### Formation energy and band gap across crystals of space group R3c

VASP calculations with PBEsol give the formation energy and band gap of the 15 crystals of space group R3c listed here. Mean atomic masses are taken from the formulas rather than computed.

| crystal | mean atomic mass (u) | formation energy (eV/atom) | band gap (eV) |
|---|---|---|---|
| CaHgI3 | 124.3 | -1.103 | 0.00 |
| SiSnS3 | 48.6 | -0.385 | 0.77 |
| NbAgS3 | 59.4 | -0.540 | 0.23 |
| MnBiO3 | 62.4 | -1.512 | 0.00 |
| MnPbO3 | 62.0 | -1.482 | 0.00 |
| TaAgS3 | 77.0 | -0.571 | 0.54 |
| AlInC3N6 | 23.8 | -0.256 | 2.35 |
| LaWN3 | 73.0 | -1.181 | 0.94 |
| CaHgCl3 | 69.4 | -1.488 | 0.00 |
| NbCuS3 | 50.5 | -0.613 | 0.19 |
| HgPbF3 | 93.0 | -1.639 | 0.00 |
| VAgS3 | 51.0 | -0.426 | 0.00 |
| LiNbS3 | 39.2 | -0.959 | 0.61 |
| InBiC3N6 | 40.4 | 0.085 | 2.60 |
| CaHgF3 | 59.5 | -2.586 | 0.00 |

Crystals with a higher formation energy mostly have a larger band gap as well. VAgS3 and LaWN3 run against this trend. The formation energy of VAgS3 is higher (-0.426 eV/atom against -1.181 eV/atom), but its band gap is smaller (0.00 eV against 0.94 eV). As is usual for PBEsol, the calculated band gaps are likely smaller than measured values.